### Table of outward shift of the neighbours, maximum shift of a host atom and defect formation energy for point defects in crystals that contain aluminium

For 13 point defects in crystals that contain aluminium, the outward shift of the neighbours, maximum shift of a host atom and defect formation energy were calculated with PET-MAD-S 1.6 in UPET. The results are listed in the table below.

```json
[
  {"crystal": "AlGa3AsN3", "crystal structure": "P3m1", "defect": "N-on-As antisite, cell of 32 atoms", "mean outward shift of neighbours (Å)": -0.144, "max. shift of a host atom (Å)": 0.19, "defect formation energy (eV)": -1.57},
  {"crystal": "AlCu2Ag2", "crystal structure": "I4mm", "defect": "Al-on-Cu antisite (13-fold site), cell of 25 atoms", "mean outward shift of neighbours (Å)": 0.008, "max. shift of a host atom (Å)": 0.07, "defect formation energy (eV)": -0.53},
  {"crystal": "Al4NiCu3", "crystal structure": "Pmmm", "defect": "Cu vacancy (8-fold site), cell of 31 atoms", "mean outward shift of neighbours (Å)": -0.081, "max. shift of a host atom (Å)": 0.09, "defect formation energy (eV)": 0.12},
  {"crystal": "Al2Ga3Sb4As", "crystal structure": "Imm2", "defect": "Ga-on-Al antisite (next to 2 As and 2 Sb), cell of 50 atoms", "mean outward shift of neighbours (Å)": 0.001, "max. shift of a host atom (Å)": 0.01, "defect formation energy (eV)": 0.18},
  {"crystal": "AlGaInAs3", "crystal structure": "P3m1", "defect": "Ga-on-Al antisite, cell of 24 atoms", "mean outward shift of neighbours (Å)": 0.007, "max. shift of a host atom (Å)": 0.01, "defect formation energy (eV)": 0.35},
  {"crystal": "Mg14AlBi", "crystal structure": "P-6m2", "defect": "Mg vacancy (next to 1 Al, 1 Bi and 10 Mg), cell of 31 atoms", "mean outward shift of neighbours (Å)": -0.026, "max. shift of a host atom (Å)": 0.13, "defect formation energy (eV)": 0.75},
  {"crystal": "Nb6AlGa", "crystal structure": "Pm-3", "defect": "Nb-on-Ga antisite, cell of 32 atoms", "mean outward shift of neighbours (Å)": 0.020, "max. shift of a host atom (Å)": 0.02, "defect formation energy (eV)": 1.18},
  {"crystal": "Al6Cu5Rh", "crystal structure": "Pmmm", "defect": "Al-on-Cu antisite (next to 8 Al, 5 Cu and 1 Rh), cell of 24 atoms", "mean outward shift of neighbours (Å)": 0.036, "max. shift of a host atom (Å)": 0.21, "defect formation energy (eV)": 1.18},
  {"crystal": "Sc3Al2N5", "crystal structure": "C2/m", "defect": "Al-on-Sc antisite (site 1 of 2), cell of 30 atoms", "mean outward shift of neighbours (Å)": -0.088, "max. shift of a host atom (Å)": 0.10, "defect formation energy (eV)": 1.67},
  {"crystal": "Be2AlGaIr4", "crystal structure": "R-3m", "defect": "Ir vacancy (next to 1 Al, 4 Be and 3 Ga), cell of 31 atoms", "mean outward shift of neighbours (Å)": -0.052, "max. shift of a host atom (Å)": 0.17, "defect formation energy (eV)": 1.72},
  {"crystal": "Al2GaInSe6", "crystal structure": "Pm", "defect": "Se vacancy (site 2 of 6), cell of 29 atoms", "mean outward shift of neighbours (Å)": -0.490, "max. shift of a host atom (Å)": 0.61, "defect formation energy (eV)": 1.82},
  {"crystal": "AlGa5As4N2", "crystal structure": "P3m1", "defect": "Ga-on-As antisite (site 3 of 4), cell of 48 atoms", "mean outward shift of neighbours (Å)": 0.012, "max. shift of a host atom (Å)": 0.07, "defect formation energy (eV)": 1.88},
  {"crystal": "Al10CuPt4", "crystal structure": "I4/mmm", "defect": "Al vacancy (site 2 of 3), cell of 29 atoms", "mean outward shift of neighbours (Å)": 0.005, "max. shift of a host atom (Å)": 0.04, "defect formation energy (eV)": 2.60}
]
```

The table shows no clear relation between defect formation energy and maximum shift of a host atom. The defect formation energy ranges from -1.57 eV for the N-on-As antisite in AlGa3AsN3 to 2.60 eV for the Al vacancy in Al10CuPt4.

Energies of the defects refer to the neutral state and to exchange of atoms with the pure elements.